Table of mean nearest-neighbour distance, band gap, surface energy and ionisation energy for films with (100) faces

I used the unnamed code with PBEsol to calculate the mean nearest-neighbour distance, band gap, surface energy and ionisation energy for 6 films with (100) faces. The table gives the values I obtained.

| crystal | crystal structure | film | mean nearest-neighbour distance (Å) | band gap (eV) | surface energy (J/m²) | ionisation energy (eV) |
|---|---|---|---|---|---|---|
| Li2SO4(100) | P2_1/c | 8.1 Å | 1.606 | 5.9 | 0.29 | 7.21 |
| Sc2O3(100) | C2/m | 11.3 Å | 2.036 | 3.7 | 1.02 | 6.52 |
| LaScO3(100) | Pnma | 5.8 Å | 2.069 | 3.4 | 1.13 | 5.37 |
| BiVO4(100) | I4_1/amd | 3.7 Å | 1.798 | 3.2 | 0.38 | 7.41 |
| Cu2SiS3(100) | Cmc2_1 | 10.8 Å | 2.154 | 1.5 | 0.26 | 5.17 |
| Ga3Bi2P(100) | Imm2 | 8.5 Å | 2.474 | 0.6 | 0.44 | 4.42 |

The band gap and the mean nearest-neighbour distance mostly move in opposite directions: when the band gap is larger, the mean nearest-neighbour distance is usually smaller. For Sc2O3(100) and BiVO4(100), the relation is reversed. The band gap of Sc2O3(100) is larger (3.7 eV against 3.2 eV), but its mean nearest-neighbour distance is larger (2.036 Å against 1.798 Å). I found the largest band gap for Li2SO4(100), at 5.9 eV, while the smallest belongs to Ga3Bi2P(100), at 0.6 eV.